**Computed layer spacing, electron affinity, mean nearest-neighbour distance and minimum direct gap of sheets that contain chlorine**

We compute the layer spacing, electron affinity, mean nearest-neighbour distance and minimum direct gap of 7 sheets that contain chlorine with rev-vdW-DF2, using VASP 6.6.1, and collect the results in the table.

```
crystal                   form  layer spacing (Å)  electron affinity (eV)  mean nearest-neighbour distance (Å)  minimum direct gap (eV)
BeCl2                 2 layers              5.705                   1.915                               2.2592                      6.3
AlCl3                 2 layers              5.833                   2.680                               2.3327                      5.3
ZnCl2                 2 layers              5.864                   3.696                               2.4728                      4.3
Zn3CdCl8              2 layers              5.865                   3.970                               2.4971                      4.0
PbCl2     parallel, Cl over Pb              5.615                   4.479                               2.9207                      3.2
CdCl2                 5 layers              5.871                   4.665                               2.6560                      3.4
BiClO                 2 layers              7.461                   5.015                               2.5748                      3.1
```

A larger minimum direct gap tends to go with a smaller mean nearest-neighbour distance in this set. An exception is PbCl2, whose minimum direct gap of 3.2 eV is larger than that of BiClO (3.1 eV), while its mean nearest-neighbour distance, 2.9207 Å, is larger than that of BiClO, 2.5748 Å. The table places PbCl2 at the top in mean nearest-neighbour distance, with 2.9207 Å, and BeCl2 at the bottom, with 2.2592 Å.